# Crystals of four elements: effective hole mass, minimum direct gap and mean nearest-neighbour distance

The table lists 9 crystals of four elements with their effective hole mass, minimum direct gap and mean nearest-neighbour distance. All values were calculated with PBEsol in SIESTA 5.4.2.

```
crystal     structure  hole mass (mₑ)  minimum direct gap (eV)  mean nearest-neighbour distance (Å)
Ca2TaAlO6      P4/mmm             1.2                    2.234                               2.0387
Ta2SbAsO8          P1             1.0                    2.527                               1.9311
YAl4GaN6         P3m1             0.8                    2.591                               1.9315
GaInCdO4          R3m             0.8                    0.598                               2.0482
Rb2IBrO6           Cm             0.5                    1.896                               2.0311
YScAl2N4         Pmm2             0.4                    0.829                               2.1074
Li2Cu2TeSe       P4mm             0.4                    0.881                               2.6130
Al2Ga4AsP5       Pmm2             0.2                    1.528                               2.3829
Al2In4AsP5       Pmm2             0.2                    1.120                               2.4848
```

The effective hole mass and the mean nearest-neighbour distance tend to move in opposite ways. A larger effective hole mass usually comes with a smaller mean nearest-neighbour distance. Among the departures from this tendency is Ca2TaAlO6. Its effective hole mass of 1.2 mₑ exceeds the 0.8 mₑ of YAl4GaN6, whereas its mean nearest-neighbour distance (2.0387 Å) is larger than the 1.9315 Å found for YAl4GaN6.

A further case does not fit either. For Li2Cu2TeSe the effective hole mass is 0.4 mₑ, and for Al2Ga4AsP5 it is 0.2 mₑ. The effective hole mass of Li2Cu2TeSe is therefore larger. Its mean nearest-neighbour distance, however, is larger: 2.6130 Å for Li2Cu2TeSe and 2.3829 Å for Al2Ga4AsP5. Of all crystals here, Li2Cu2TeSe has the largest mean nearest-neighbour distance. Its value is 2.6130 Å. The smallest mean nearest-neighbour distance belongs to Ta2SbAsO8, with 1.9311 Å.